### Data set of crystals that contain cobalt with density, mean nearest-neighbour distance and maximum atomic spin moment

In this table, 7 crystals that contain cobalt appear with their density, mean nearest-neighbour distance and maximum atomic spin moment. None of the numbers were measured. All were calculated with PBE in VASP.

| crystal | structure | density (g/cm³) | mean nearest-neighbour distance (Å) | max. spin moment of an atom (μB) |
|---|---|---|---|---|
| CoAg | P4/mmm | 9.54 | 2.6763 | 1.8 |
| FeCo3Ni3Pd5 | P31m | 9.96 | 2.5793 | 2.9 |
| ZnAl3Co12 | P4/mmm | 7.74 | 2.5253 | 1.6 |
| Fe3Co2Ni | Cmmm | 8.29 | 2.4560 | 2.8 |
| CoCu2SnS4 | C2 | 4.56 | 2.3020 | 2.1 |
| FeCo2NiB2 | Cm | 7.98 | 2.1187 | 2.1 |
| Fe2CoO4 | F-43m | 5.30 | 1.9384 | 3.6 |

A larger mean nearest-neighbour distance usually goes with a higher density in this table, with some exceptions. Against this tendency, CoAg has a larger mean nearest-neighbour distance than FeCo3Ni3Pd5 (2.6763 Å against 2.5793 Å) but a lower density (9.54 g/cm³ against 9.96 g/cm³). The 3 crystals that contain nickel have a mean density of 8.74 g/cm³. For the others, the mean is 6.79 g/cm³. Of all entries, FeCo3Ni3Pd5 has the highest density (9.96 g/cm³) and CoCu2SnS4 the lowest (4.56 g/cm³).

Densities here are usually slightly too low, because PBE gives volumes slightly larger than measured.